The table below gives the mean nearest-neighbour distance, density, minimum direct gap and bulk modulus for 15 crystals of three elements. All numbers come from rVV10 calculations run in VASP 6.6.1.

\begin{tabular}{lrrrr}
\hline
crystal & mean nearest-neighbour distance (Å) & density (g/cm³) & minimum direct gap (eV) & bulk modulus (GPa) \\
\hline
Pb3I5Br (P3m1) & 3.24 & 5.867 & 1.952 & 16.68 \\
W3MoTe8 (P-6m2) & 2.77 & 8.613 & 0.793 & 42.08 \\
WTeSe (P6\_3mc) & 2.65 & 9.006 & 1.201 & 45.83 \\
MoTeSe (P6\_3mc) & 2.65 & 7.016 & 1.127 & 45.97 \\
Hf2SeS3 (Cm) & 2.59 & 6.258 & 0.879 & 38.74 \\
W3MoSe8 (P-6m2) & 2.58 & 8.230 & 1.140 & 52.58 \\
WMoSe4 (P-6m2) & 2.58 & 7.677 & 1.177 & 50.76 \\
MgSc2Se4 (R-3m) & 2.57 & 3.635 & 1.794 & 33.68 \\
Zn2Al2Se5 (P-3m1) & 2.49 & 4.559 & 0.511 & 41.79 \\
WMo3S8 (P-6m2) & 2.44 & 5.439 & 1.411 & 59.26 \\
BaSnO2 (P4mm) & 2.38 & 6.203 & 1.298 & 55.87 \\
BaTiO3 (cubic perovskite) & 2.19 & 5.890 & 1.821 & 168.28 \\
Mg3BN3 (P4/mmm) & 1.76 & 2.734 & 0.453 & 116.56 \\
B2PN (P-6m2) & 1.69 & 2.187 & 0.563 & 88.18 \\
MgH2O2 (P-3m1) & 1.20 & 2.389 & 4.198 & 58.04 \\
\hline
\end{tabular}

- The bulk modulus ranges from 16.68 GPa for Pb3I5Br to 168.28 GPa for BaTiO3.
- Crystals with a higher bulk modulus tend to have a smaller mean nearest-neighbour distance. This is a general trend and not a strict rule.
- The trend does not hold for MoTeSe and MgSc2Se4. MoTeSe has a bulk modulus of 45.97 GPa, while MgSc2Se4 has 33.68 GPa. However, MoTeSe has a mean nearest-neighbour distance of 2.65 Å, which is larger than the 2.57 Å of MgSc2Se4.
- The mean bulk modulus differs between two groups. It is 94.06 GPa for the 3 crystals that contain oxygen. It is 52.68 GPa for the others.